**Effective electron mass, density and effective hole mass across crystals that contain gallium**

For 7 crystals that contain gallium, the effective electron mass, density and effective hole mass given below were calculated at the PBE level using VASP 6.6.1.

| crystal | structure | electron mass (mₑ) | density (g/cm³) | hole mass (mₑ) |
|---|---|---|---|---|
| Al6GaBP8 | P-42m | 0.230 | 2.601 | 0.3 |
| AlGa3AsP3 | Cm | 0.119 | 3.897 | 0.2 |
| Ga4AsP3 | Cm | 0.083 | 4.303 | 0.2 |
| Ga4As3P | P3m1 | 0.036 | 4.830 | 0.1 |
| Sc5Ga2N7 | C2/m | 0.341 | 4.947 | 0.4 |
| AlGa2N3 | P6_3mc | 0.205 | 5.066 | 0.6 |
| Ga3InN4 | R3m | 0.080 | 6.154 | 0.3 |

The effective hole mass ranges from 0.1 mₑ for Ga4As3P to 0.6 mₑ for AlGa2N3. As a rule, though not without exception, the crystals with a larger effective hole mass also show a larger effective electron mass. The tendency does not hold for Ga3InN4 and AlGa3AsP3. Although Ga3InN4 has a larger effective hole mass (0.3 mₑ, against 0.2 mₑ for AlGa3AsP3), its effective electron mass of 0.080 mₑ is smaller than the 0.119 mₑ of AlGa3AsP3. Of the crystals listed, 4 contain phosphorus. Their mean effective hole mass is 0.2 mₑ, while that of the others is 0.4 mₑ.